The table below lists the distance to the site's neighbours and change in volume per atom of 16 point defects in crystals that contain sulfur. All values were calculated with r2SCAN+D3(BJ) in the unnamed plane-wave code.

| crystal | crystal structure | defect | mean distance to neighbours (Å) | change in volume (%) |
|---|---|---|---|---|
| WMoSe2S2 | Pm | N-doped, cell of 24 atoms | 1.997 | -1.054 |
| SnS2 | CdI2 type | Be-doped, cell of 27 atoms | 2.404 | -5.241 |
| W3MoTe4S4 | Pm | P-doped, cell of 24 atoms | 2.410 | -1.448 |
| MoSeS | R3m | 6.25% Cl, −3% biaxial strain in the (0001) plane | 2.472 | 0.323 |
| Nb2WMoS8 | Pmm2 | Ga-doped, cell of 48 atoms | 2.490 | 0.135 |
| W2Mo2TeS7 | P3m1 | Cl-doped, cell of 36 atoms | 2.530 | 0.146 |
| Zn5HgSeS5 | P3m1 | Te-doped, cell of 48 atoms | 2.552 | 1.691 |
| Mo4Se3S5 | P3m1 | 20% As | 2.560 | -0.135 |
| As2S3 | C2/m | 25% Sn | 2.597 | 3.578 |
| PtSnSeS3 | P3m1 | As-doped, −0.8% biaxial strain in the (0001) plane, cell of 24 atoms | 2.693 | 0.708 |
| HfSn3S8 | Cm | Bi-doped, cell of 24 atoms | 2.693 | 1.540 |
| Cd3SeS2 | P-3m1 | As-doped, cell of 24 atoms | 2.744 | 0.929 |
| TaS2 | P6_3/mmc | Te-doped, cell of 24 atoms | 2.796 | 3.090 |
| Zr3PtTe4S4 | Pm | Cl-doped, cell of 24 atoms | 2.894 | 0.215 |
| Hf2PtS6 | P-3m1 | I-doped, cell of 36 atoms | 2.926 | 2.114 |
| Bi2Sb2Te5S | Pm | Cl-doped, cell of 40 atoms | 3.012 | 0.465 |

Of all the entries, As2S3 with 25% Sn shows the largest change in volume per atom (3.578 %), while Be-doped SnS2 shows the smallest change in volume per atom (-5.241 %). The change in volume per atom and the distance to the site's neighbours vary largely in the same direction: a larger change in volume per atom usually coincides with a larger distance to the site's neighbours. A counterexample is provided by As2S3 with 25% Sn and Cl-doped Bi2Sb2Te5S. With a change in volume per atom of 3.578 %, As2S3 with 25% Sn exceeds the 0.465 % of Cl-doped Bi2Sb2Te5S in this respect, yet its distance to the site's neighbours is smaller: 2.597 Å, as opposed to 3.012 Å for Cl-doped Bi2Sb2Te5S. The 3 crystals that contain tin have a mean change in volume per atom of -0.998 %, while the remaining crystals have a mean of 0.773 %.